Density and band gap of crystals that contain thallium

GPAW calculations with PW91 gave the density and band gap of the 6 crystals that contain thallium in the table. PW91 usually gives volumes slightly larger than measured, and so densities slightly too low.

| crystal | structure | density (g/cm³) | band gap (eV) |
|---|---|---|---|
| TlF3 | R-3c | 6.3 | 1.8 |
| AlTlH4 | I4/mcm | 5.4 | 0.0 |
| InTlF6 | R-3 | 5.5 | 2.8 |
| Tl2SnAs2S6 | P-3 | 4.9 | 1.0 |
| LiTlGe | P6_3mc | 6.9 | 0.0 |
| AlTlO2 | Fd-3m | 6.6 | 2.2 |

No crystal in the table exceeds LiTlGe in density (6.9 g/cm³), and none falls below Tl2SnAs2S6 (4.9 g/cm³). A plot of density against band gap for these crystals would show scatter rather than a trend.